The table below lists the Debye temperature, density and bulk modulus of 11 crystals that contain palladium. All values were calculated with PBEsol in the unnamed code.

\begin{tabular}{lrrrr}
\hline
crystal & structure & elastic Debye temperature (K) & density (g/cm³) & bulk modulus (GPa) \\
\hline
Ti2PdSi2 & P4/mbm & 566.78 & 5.9 & 169.51 \\
PdSe & P4\_2/mmc & 157.00 & 7.2 & 89.94 \\
Pd3PtSe8 & R-3 & 222.35 & 8.2 & 95.04 \\
NiCuPd2Sn4 & C2/m & 255.94 & 9.0 & 115.84 \\
Fe2Ni5Pd & I4/mmm & 491.10 & 9.4 & 217.76 \\
PdPtSi2 & Pmn2\_1 & 371.80 & 10.1 & 184.10 \\
LuPd4P2 & P4\_2/mnm & 232.01 & 10.2 & 167.78 \\
NiPd2Sn & P4/mmm & 350.49 & 11.0 & 180.71 \\
PdIrO2 & R-3m & 308.89 & 11.1 & 210.01 \\
AuPd2Sn & P3m1 & 143.98 & 12.6 & 127.27 \\
PdPtGe & I-4m2 & 249.07 & 12.7 & 182.02 \\
\hline
\end{tabular}

At the upper end of the Debye temperature values is Ti2PdSi2, with 566.78 K. At the lower end is AuPd2Sn, with 143.98 K. The bulk modulus and the Debye temperature mostly move in the same direction. A crystal with a higher bulk modulus usually also has a higher Debye temperature. One exception: PdIrO2 has a higher bulk modulus than Ti2PdSi2 (210.01 GPa against 169.51 GPa), while the Debye temperature of PdIrO2 is lower (308.89 K against 566.78 K). A further exception appears for LuPd4P2 and NiCuPd2Sn4. Although the bulk modulus of LuPd4P2 (167.78 GPa) is higher than that of NiCuPd2Sn4 (115.84 GPa), the Debye temperature of LuPd4P2, 232.01 K, is lower than the 255.94 K found for NiCuPd2Sn4. Ti2PdSi2 and LuPd4P2 have nearly the same bulk modulus (169.51 GPa and 167.78 GPa), yet their values of Debye temperature differ clearly: 566.78 K and 232.01 K.